Table of change in volume per atom, substitution energy and distance to the site's neighbours for bromine-doped crystals

All 8 bromine-doped crystals in the table were run through the unnamed code with PBEsol to obtain their change in volume per atom, substitution energy and distance to the site's neighbours.

| crystal | crystal structure | defect | change in volume (%) | substitution energy (eV) | mean distance to neighbours (Å) |
|---|---|---|---|---|---|
| CaO | rock salt | Br-doped, cell of 32 atoms | 4.630 | 5.62 | 2.6419 |
| ScInSe2 | R3m | Br-doped, cell of 28 atoms | 1.133 | -0.10 | 2.7648 |
| InCuSe2 | I-42d | Br-doped, cell of 32 atoms | 1.690 | 0.72 | 2.7504 |
| Cu2GeS3 | Imm2 | Br-doped, cell of 30 atoms | 2.376 | 0.88 | 2.6466 |
| Mg4TeS3 | Pm | Br-doped, cell of 32 atoms | -0.552 | 0.45 | 2.7771 |
| PdS | P4_2/m | Br-doped, cell of 32 atoms | 1.596 | 0.83 | 2.4711 |
| Cd8Te3Se5 | Cm | Br-doped, cell of 32 atoms | 1.937 | 0.47 | 2.8915 |
| MnCdTe2 | Cm | Br-doped, cell of 32 atoms | -0.335 | 0.31 | 2.8063 |

Set side by side, distance to the site's neighbours and substitution energy mostly run against each other, a larger distance to the site's neighbours going with a lower substitution energy. An exception is Br-doped Cd8Te3Se5 against Br-doped ScInSe2. Its distance to the site's neighbours is larger (2.8915 Å against 2.7648 Å), yet its substitution energy is higher (0.47 eV against -0.10 eV). Similar distance to the site's neighbours does not mean similar substitution energy here. Br-doped CaO (2.6419 Å) and Br-doped Cu2GeS3 (2.6466 Å) reach 5.62 eV and 0.88 eV respectively.

For the defect energies, atoms are exchanged with the pure elements and the defects are neutral.